## Crystals of space group R3m that contain carbon: density and volume per atom

Here 17 crystals of space group R3m that contain carbon appear with their density and volume per atom, each computed with PBEsol using VASP 6.6.1.

| crystal | density (g/cm³) | volume per atom (Å³) |
|---|---|---|
| YH3C3O6 | 3.07 | 9.315 |
| Si8Ge5C | 3.64 | 19.556 |
| MgSnCS | 3.86 | 20.132 |
| Ti5AlSiC3 | 4.39 | 12.500 |
| Si5Sn3C6 | 4.65 | 14.501 |
| Mg2Cu2CO | 4.78 | 11.784 |
| GeSnC12 | 5.17 | 7.702 |
| In2CS | 5.52 | 20.599 |
| CeLuB6C6 | 5.73 | 9.355 |
| Ge4Sn3C | 5.80 | 23.558 |
| ZrMoSiC | 6.63 | 14.221 |
| Cd2Sn2C3 | 7.13 | 16.579 |
| Sc2Hf3BC4 | 8.97 | 12.667 |
| Ti5W3C4 | 9.24 | 12.566 |
| Sc2Hf3C4O | 9.40 | 12.178 |
| Hf2Ta3V2C7 | 12.06 | 10.679 |
| Hf4TiCN4 | 12.38 | 11.129 |

Across these crystals, the density does not follow the volume per atom in any clear way. The density equals the mean atomic mass divided by the volume per atom. With the mass in u and the volume in Å³, multiplying by 1.6605 gives the density in g/cm³.